Listed below are the work function and density of states near the Fermi level of 10 films that contain tantalum, each computed at the optB88-vdW level with VASP. These calculations were performed on structures previously relaxed with PBEsol.

| crystal | crystal structure | film | work function (eV) | DOS within 0.2 eV of the Fermi level (states/eV per atom) |
|---|---|---|---|---|
| TiTa(010) | Cmmm | 13.7 Å | 4.779 | 1.740 |
| TaMo(100) | Cmmm | 11.2 Å | 4.200 | 1.173 |
| TaSiGe(0001) | P3_212 | 11.1 Å | 4.479 | 0.685 |
| Ta3V2C5(001) | – | 11 Å, V at the surface | 4.641 | 0.468 |
| Ta2VC3(010) | Immm | 10.9 Å | 4.108 | 0.464 |
| TaC(110) | rock salt | 6.3 Å | 4.486 | 0.416 |
| Ta3Nb2C5(001) | – | 11 Å, Nb at the surface | 3.910 | 0.343 |
| Hf2Ta3C5(001) | – | 11 Å, Hf at the surface | 3.363 | 0.314 |
| Ta2NbC3(100) | C2/m | 13.3 Å | 3.859 | 0.259 |
| HfTaC2(110) | P4/mmm | 9.0 Å | 3.742 | 0.214 |

The density of states near the Fermi level tended to be higher where the work function was larger, with some exceptions. For Ta3V2C5(001) and TaMo(100), the relation was reversed: Ta3V2C5(001) had the larger work function (4.641 eV, compared with 4.200 eV), yet its density of states near the Fermi level (0.468 states/eV per atom) was lower than that of TaMo(100) (1.173 states/eV per atom). The mean work function was 4.016 eV among the 7 crystals that contain carbon and 4.486 eV among those that did not.